We begin with a table of 11 films that contain selenium. It shows the mean nearest-neighbour distance, band gap and surface energy of each crystal, calculated in the unnamed plane-wave code with r2SCAN.

```
crystal          crystal structure    film  mean nearest-neighbour distance (Å)  band gap (eV)  surface energy (J/m²)
Lu2Se3(010)                   Immm   5.5 Å                                2.701          2.305                   0.41
SrAgBiSe3(010)              P2_1/m  10.4 Å                                2.745          1.711                   0.47
BaSe2(010)                    C2/c   4.8 Å                                2.651          1.651                   0.45
Ag2SiSe3(100)               Cmc2_1  12.0 Å                                2.373          1.590                   0.12
InAgSe2(110)                 I-42d   8.8 Å                                2.565          1.444                   0.35
PdSe2(010)                    Pa-3   9.5 Å                                2.450          0.000                   0.26
FeAsSe(010)                 P2_1/c   8.7 Å                                2.285          0.000                   1.13
TiSe(11-20)              NiAs type   5.0 Å                                2.493          0.000                   0.93
Ti2SeS(11-20)                P-6m2   9.8 Å                                2.430          0.000                   1.07
CsSeO4(001)               I4_1/amd  10.9 Å                                1.889          0.000                   0.13
Ga2AgAsSe2(100)              I-4m2  10.0 Å                                2.447          0.000                   0.50
```

The mean nearest-neighbour distance ranges from 1.889 Å for CsSeO4(001) to 2.745 Å for SrAgBiSe3(010). Broadly speaking, the mean nearest-neighbour distance increases with the band gap in this set, so that a larger band gap generally means a larger mean nearest-neighbour distance. Not every crystal fits this picture. For Ag2SiSe3(100) the band gap is 1.590 eV, which is larger than the 0.000 eV of TiSe(11-20), but for TiSe(11-20) the mean nearest-neighbour distance is 2.493 Å, and that of Ag2SiSe3(100), 2.373 Å, is smaller.